**Computed density and mean nearest-neighbour distance of crystals of space group R-3m that contain selenium**

Calculations with rev-vdW-DF2 in VASP gave the density and mean nearest-neighbour distance shown here. The table contains 19 crystals of space group R-3m that contain selenium. The mean atomic mass follows directly from the formula of each crystal.

```
crystal    density (g/cm³)  mean nearest-neighbour distance (Å)  mean atomic mass (u)
MgAl2Se4               3.9                                2.412                    56
MgGa2Se4               4.6                                2.435                    69
Sc2TeSe2               4.8                                2.701                    75
Sc2GeSe                4.9                                2.723                    60
MgIn2Se4               4.9                                2.597                    81
Ge2SeS                 5.0                                2.743                    64
InSe                   5.3                                2.675                    97
NbSeS                  5.5                                2.543                    68
Sb2Se3                 5.9                                2.858                    96
Sb8Se9                 6.0                                2.868                    99
GeSb2Se4               6.1                                2.793                    90
Sn2TeSe                6.2                                3.062                   111
Sb2Te2Se               6.2                                3.011                   116
Ga4Te5Se               6.4                                2.784                   100
Bi2Sb2Se3              7.2                                2.931                   128
GeBi2Se4               7.5                                2.814                   115
Bi2Te2Se               7.6                                3.076                   150
Nb4Se3                 7.9                                2.664                    87
Pb2TeSe                8.1                                3.133                   155
```

The mean nearest-neighbour distance mostly rises with the mean atomic mass. Crystals with a higher mean atomic mass usually show a larger mean nearest-neighbour distance. MgIn2Se4 and Sc2GeSe form an exception. The mean atomic mass of MgIn2Se4 is 81 u, against 60 u for Sc2GeSe. The mean nearest-neighbour distance of MgIn2Se4 is 2.597 Å, which is smaller than the 2.723 Å of Sc2GeSe. The largest value of the mean nearest-neighbour distance is 3.133 Å, for Pb2TeSe. The smallest is 2.412 Å, for MgAl2Se4. In the series MgAl2Se4 2.412 Å, MgGa2Se4 2.435 Å, MgIn2Se4 2.597 Å, only one element changes, moving down its group. The mean nearest-neighbour distance increases every time.